Notes on crystals of space group P6_3/mmc: bulk modulus and Young's modulus

We consider 10 crystals of space group P6_3/mmc. Their bulk modulus and Young's modulus were computed in MACE at the MACE-MPA-0 level and are listed below.

```
crystal	bulk modulus (GPa)	Young's modulus (GPa)
In2CuSn3	43	30.44
LiIn2Cu3	54	23.06
LaAs	57	47.16
MgCu2Si	91	45.41
MgAlAu2	99	94.68
TaGe	115	45.66
ScInO2	123	153.14
YScO3	140	166.56
Nb2SbC	195	206.79
CoIrGe	273	204.89
```

A trend is visible. Crystals with a higher Young's modulus mostly show a higher bulk modulus. Not every pair follows this. In2CuSn3 has a Young's modulus of 30.44 GPa, and LiIn2Cu3 one of 23.06 GPa. The bulk modulus of In2CuSn3 is lower, however, at 43 GPa compared with 54 GPa. On average, the Young's modulus is 32.97 GPa for the 3 crystals that contain copper, and 131.27 GPa for the rest.